Below are 8 films that contain carbon. For each, minimum direct gap and electron affinity were calculated with PBEsol, using GPAW. Before these calculations, the structures had been relaxed with r2SCAN.

| crystal | crystal structure | film | minimum direct gap (eV) | electron affinity (eV) |
|---|---|---|---|---|
| Ag2CO3(001) | P2_1/m | 14.8 Å | 0.809 | 5.5 |
| Si3Ge2SnC2(11-20) | P3m1 | 9.0 Å | 0.242 | 4.6 |
| GePb2C(11-20) | R3m | 4.0 Å | 0.503 | 3.9 |
| CaC2(110) | I4/mmm | 10.8 Å | 1.737 | 3.6 |
| HfSiC2(11-20) | R3m | 6.6 Å | 0.803 | 3.1 |
| SiC(10-10) | wurtzite | 16.0 Å, H-capped | 2.822 | 2.3 |
| CaCN2(11-20) | R-3m | 7.4 Å | 3.245 | 1.6 |
| CsCSN(100) | Pnma | 15.9 Å | 4.243 | 1.3 |

- Sorted by minimum direct gap, the crystals show a mostly falling electron affinity. A crystal with a larger minimum direct gap usually has a smaller electron affinity.
- Compare Ag2CO3(001) and GePb2C(11-20). For Ag2CO3(001), the minimum direct gap is 0.809 eV, for GePb2C(11-20) it is 0.503 eV. So the minimum direct gap of Ag2CO3(001) is larger. But the electron affinity of Ag2CO3(001), 5.5 eV, is larger than that of GePb2C(11-20), 3.9 eV.
- The minimum direct gap is largest for CsCSN(100) (4.243 eV) and smallest for Si3Ge2SnC2(11-20) (0.242 eV).
- Compare Ag2CO3(001) and HfSiC2(11-20). The minimum direct gap is 0.809 eV and 0.803 eV, nearly equal. The electron affinity is 5.5 eV and 3.1 eV, clearly different.